This table lists 9 crystals that contain oxygen together with their mean nearest-neighbour distance and density, each computed with PET-OMat-S+D3(BJ) as implemented in UPET 0.3.1.

```
crystal	structure	mean nearest-neighbour distance (Å)	density (g/cm³)
MgH2O2	P-3m1	1.197	2.4
SiGeO4	P-42_1m	1.797	5.2
AlInCdO4	R3m	2.004	6.1
Ba2SrTi3O9	Cm	2.060	5.6
ZnO2	Pa-3	1.703	5.4
K2SrNiN6O12	Fm-3	1.533	2.8
SiGe3O8	P2/m	1.845	5.7
Ta2O5	C2/c	1.908	8.7
LiH3CO3	Pna2_1	1.208	1.5
```

In broad terms, the mean nearest-neighbour distance tends to be larger where the density is higher. One exception is Ta2O5 relative to Ba2SrTi3O9. The density is 8.7 g/cm³ for Ta2O5 and 5.6 g/cm³ for Ba2SrTi3O9, but the mean nearest-neighbour distance of Ta2O5, 1.908 Å, is smaller than the 2.060 Å of Ba2SrTi3O9. Calculations of this kind do not establish whether all of these crystals can be synthesised, and some exist only on paper.